This table holds ionisation energy, minimum direct gap, electron affinity and mean nearest-neighbour distance for 14 films that contain selenium. The calculations used r2SCAN as implemented in the unnamed code.

```
crystal	crystal structure	film	ionisation energy (eV)	minimum direct gap (eV)	electron affinity (eV)	mean nearest-neighbour distance (Å)
Rb2Se(110)	antifluorite	17.2 Å	3.48	2.064	1.5	3.43
La2SeNF(010)	C2/m	8.1 Å	4.03	2.194	1.8	2.41
Pb2SeS(110)	P4mm	15.3 Å	4.56	1.040	3.5	2.83
ThSeO(100)	P4/nmm	8.0 Å	4.84	2.164	2.7	2.53
ScInSe2(11-20)	R3m	5.7 Å	4.96	1.252	3.8	2.64
Ag3PSe4(100)	Pmn2_1	15.7 Å	5.51	1.330	4.3	2.37
ZnCd4Te4Se(100)	I-4m2	9.0 Å	5.55	1.756	3.8	2.69
CdHgTeSe(11-20)	P3m1	9.1 Å	5.69	1.307	4.4	2.66
HgCdSe2(110)	Pmn2_1	11.4 Å	5.71	1.007	4.7	2.61
CdHg2Se2S(100)	Cmc2_1	19.2 Å	5.78	0.758	5.0	2.58
Zn3Hg2Se5(100)	Imm2	4.1 Å	5.84	2.088	3.7	2.42
Cd3Hg2SeS4(100)	I-4m2	8.3 Å	5.84	1.290	4.5	2.50
Cd3SeS2(100)	Imm2	10.4 Å	6.12	1.873	4.2	2.52
BeSe(110)	zinc blende	14.6 Å	6.22	3.370	3.3	2.20
```

- In most cases, the crystal with the larger minimum direct gap has the smaller electron affinity.
- Ag3PSe4(100) and Pb2SeS(110) break the trend. With 1.330 eV, the minimum direct gap of Ag3PSe4(100) is larger than the 1.040 eV of Pb2SeS(110). The electron affinity of Ag3PSe4(100) is larger, though: 4.3 eV against 3.5 eV.
- Rb2Se(110) and Zn3Hg2Se5(100) have nearly the same minimum direct gap (2.064 eV and 2.088 eV). Their electron affinity differs clearly: 1.5 eV against 3.7 eV.
- CdHg2Se2S(100) has the largest electron affinity, at 5.0 eV. Rb2Se(110) has the smallest electron affinity, at 1.5 eV.